**Calculated values of work function and density of states near the Fermi level for films that contain nickel**

The table below lists the work function and density of states near the Fermi level of 10 films that contain nickel. I calculated all values with rVV10 in VASP. Before these calculations, I relaxed the crystal structures with PBEsol.

\begin{tabular}{lrrrr}
\hline
crystal & crystal structure & film & work function (eV) & DOS within 0.2 eV of the Fermi level (states/eV per atom) \\
\hline
CoNiSi4(101) & P4/mmm & 12.3 Å & 5.03 & 0.257 \\
NiSi(001) & Pmmn & 18.7 Å & 4.66 & 0.360 \\
Ni3SiGe2(100) & – & 8 Å, Si at the surface & 4.91 & 0.544 \\
Ni2AsP(11-20) & P-6m2 & 8.7 Å & 5.15 & 0.552 \\
NiGe(100) & – & 8 Å, Ge at the surface & 4.77 & 0.556 \\
TiAl6Ni(010) & C2/m & 9.8 Å & 4.34 & 0.604 \\
Ti2Ni3Pt3(111) & – & 9 Å, Ni at the surface & 4.89 & 0.662 \\
TlNi2Se2(101) & I4/mmm & 3.7 Å & 4.56 & 0.855 \\
CoNi2(0001) & P-3m1 & 12.0 Å & 5.16 & 1.274 \\
Fe3Ni(111) & Cu3Au type & 8.0 Å & 5.26 & 1.362 \\
\hline
\end{tabular}

The density of states near the Fermi level ranges from 0.257 states/eV per atom for CoNiSi4(101) to 1.362 states/eV per atom for Fe3Ni(111). If I sort the crystals by work function, the densities of states near the Fermi level show no clear pattern along the list.